Ionisation energy, electron affinity, band gap and maximum atomic spin moment of single layers

We ran r2SCAN calculations in VASP 6.6.1 for 9 single layers. The table shows the resulting ionisation energy, electron affinity, band gap and maximum atomic spin moment.

```
crystal   ionisation energy (eV)  electron affinity (eV)  band gap (eV)  max. spin moment of an atom (μB)
MgMnH4O4                     2.0                     1.0           1.04                             4.555
NiH2O2                       2.9                     1.0           1.89                             1.687
MnBi2Te4                     5.1                     4.0           1.10                             4.397
CrPS4                        6.1                     4.7           1.47                             3.005
CoBr2                        6.7                     5.2           1.51                             2.591
MnCl2                        6.9                     3.9           2.94                             4.538
Zn3CoBr8                     7.0                     5.3           1.70                             2.593
CrFeBr6                      7.1                     5.9           1.20                             3.889
CuMoTeO6                     7.7                     7.1           0.67                             0.698
```

As a rule, a higher ionisation energy comes with a larger electron affinity. There may be exceptions. Take MnCl2 and CrPS4. The ionisation energy of MnCl2 is higher (6.9 eV vs. 6.1 eV), but its electron affinity is smaller (3.9 eV vs. 4.7 eV). This goes against the trend.